## Calculated formation energy, Fermi velocity and density of crystals that contain rhenium

The table below lists the formation energy, Fermi velocity and density of 10 crystals that contain rhenium, all calculated with PBEsol in Quantum ESPRESSO 7.5.

| crystal | structure | formation energy (eV/atom) | mean Fermi velocity (×10⁵ m/s) | density (g/cm³) |
|---|---|---|---|---|
| Mn2ReSi | Heusler | −0.23 | 2.83 | 11.63 |
| YTaZnRe | F-43m | 0.07 | 3.32 | 12.21 |
| RuRe | CsCl type | 0.58 | 3.91 | 16.77 |
| InAgPdRe | F-43m | 0.52 | 4.11 | 12.95 |
| GaAuRe2 | P4/mmm | 0.47 | 4.75 | 18.01 |
| VRe | CsCl type | −0.36 | 5.19 | 14.52 |
| MgTaZnRe | F-43m | 0.15 | 5.61 | 12.13 |
| ReW3 | Immm | 0.05 | 6.26 | 19.87 |
| ReW2 | Fmmm | 0.09 | 6.76 | 19.99 |
| Re3Mo | I4/mmm | 0.13 | 7.06 | 18.37 |

Crystals with a higher Fermi velocity tend to have a higher density as well, though the rule is not without exceptions. MgTaZnRe is an exception: its Fermi velocity is higher than that of RuRe (5.61 ×10⁵ m/s against 3.91 ×10⁵ m/s), yet its density is lower, 12.13 g/cm³ against 16.77 g/cm³. The highest Fermi velocity in the table belongs to Re3Mo (7.06 ×10⁵ m/s), the lowest to Mn2ReSi (2.83 ×10⁵ m/s).